# Calculated band gap, surface energy and ionisation energy of films with (001) faces

The table lists the band gap, surface energy and ionisation energy of 11 films with (001) faces, calculated with r2SCAN+D3(BJ) in the unnamed code.

| crystal | crystal structure | film | band gap (eV) | surface energy (J/m²) | ionisation energy (eV) |
|---|---|---|---|---|---|
| ScN(001) | rock salt | 6.8 Å | 0.530 | 1.70 | 3.603 |
| Li9Bi2Sb(001) | Immm | 14.0 Å | 1.171 | 0.74 | 3.985 |
| Ca2PN3(001) | Cmce | 5.6 Å | 2.646 | 1.53 | 4.195 |
| Sr5TeSe4(001) | I4/m | 9.4 Å | 2.627 | 0.49 | 4.680 |
| Na2Be2O3(001) | P2_1/c | 9.8 Å | 3.751 | 1.19 | 4.939 |
| BaTiS4(001) | C2/c | 8.3 Å | 1.588 | 0.42 | 5.339 |
| LaSbO4(001) | Pbcn | 7.7 Å | 2.836 | 1.42 | 6.509 |
| SnO2(001) | rutile | 9.7 Å | 1.252 | 2.30 | 6.820 |
| HfO2(001) | P2_1/c | 10.5 Å | 4.684 | 1.95 | 7.487 |
| SiO2(001) | rutile | 5.3 Å | 5.210 | 1.30 | 8.279 |
| CO2(001) | P4_12_12 | 16.9 Å | 6.317 | −0.40 | 9.434 |

In most cases, the higher the ionisation energy, the larger the band gap. SnO2(001) runs against this trend: its ionisation energy is higher than that of Ca2PN3(001) (6.820 eV against 4.195 eV), yet its band gap is smaller (1.252 eV against 2.646 eV).